ABINIT calculations at the PBEsol level supplied the gap between filled and empty levels and defect formation energy of the 16 point defects in crystals that contain lithium collected here.

\begin{tabular}{lrrrr}
\hline
crystal & crystal structure & defect & gap between filled and empty levels (eV) & defect formation energy (eV) \\
\hline
LiNbO3 & R3c & Nb vacancy, cell of 39 atoms & 0.00 & 17.562 \\
LiBO2 & P2\_1/c & B vacancy, cell of 31 atoms & 0.04 & 10.940 \\
Li6BrCl5 & P2/m & Cl vacancy (site 2 of 3), cell of 23 atoms & 0.29 & 4.624 \\
LiAl4Cu3O8 & C2 & O vacancy (site 1 of 4), cell of 31 atoms & 1.58 & 4.118 \\
LiAlO2 & R-3m & H interstitial, cell of 29 atoms & 1.56 & 3.599 \\
LiO & P-62m & Li vacancy (site 1 of 2), cell of 35 atoms & 0.00 & 3.218 \\
Li2S & I4/mmm & S interstitial, −1\% biaxial strain in the (001) plane, cell of 49 atoms & 2.48 & 1.537 \\
KLiTa2O6 & R3 & O interstitial, cell of 31 atoms & 2.28 & 0.973 \\
Li3N & P6/mmm & Li interstitial, cell of 33 atoms & 0.00 & 0.874 \\
LiCl & rock salt & Cl vacancy, cell of 31 atoms & 0.98 & 0.851 \\
Li2AgAuO2 & Fmmm & Ag vacancy, cell of 35 atoms & 0.00 & 0.835 \\
LiInTe2 & P3m1 & Te vacancy (next to 1 In and 3 Li), cell of 35 atoms & 0.23 & 0.789 \\
Li4AgF5 & C2/m & Li interstitial, cell of 31 atoms & 0.00 & 0.177 \\
Li8PbO6 & R-3 & Li interstitial, cell of 31 atoms & 0.00 & -0.213 \\
Li2TaNbO6 & R-3 & Ta-on-Nb antisite, cell of 40 atoms & 2.87 & -0.661 \\
Li2WSnO6 & R3 & Li interstitial, cell of 41 atoms & 0.00 & -0.967 \\
\hline
\end{tabular}

Set against each other, the gaps between filled and empty levels and defect formation energies of these crystals scatter without a clear pattern. Each defect is neutral, and any atom added or removed is taken from or given to the pure element.